### Calculated minimum direct gaps, crystals of space group I-4

For 7 crystals of space group I-4 I ran mBJ calculations in VASP. The table gives the resulting minimum direct gaps. Structural relaxation was done separately, with LDA. Unlike the other columns, the mean atomic mass needs no calculation. The formula gives it.

```
crystal	minimum direct gap (eV)	mean atomic mass (u)
Hg2SnSe4	0.9	119.4
Hg2GeSe4	1.2	112.8
TiHg2Se4	1.6	109.3
HfHg2Se4	2.0	127.9
Zr5SiN8	2.1	42.6
Hf5SiN8	2.6	73.8
SiGe5N8	3.9	35.9
```

A larger minimum direct gap tends to go with a lower mean atomic mass, though not in every case. Compare HfHg2Se4 and Hg2GeSe4. The minimum direct gap of HfHg2Se4 is larger (2.0 eV against 1.2 eV), but its mean atomic mass, 127.9 u, is higher than that of Hg2GeSe4, 112.8 u.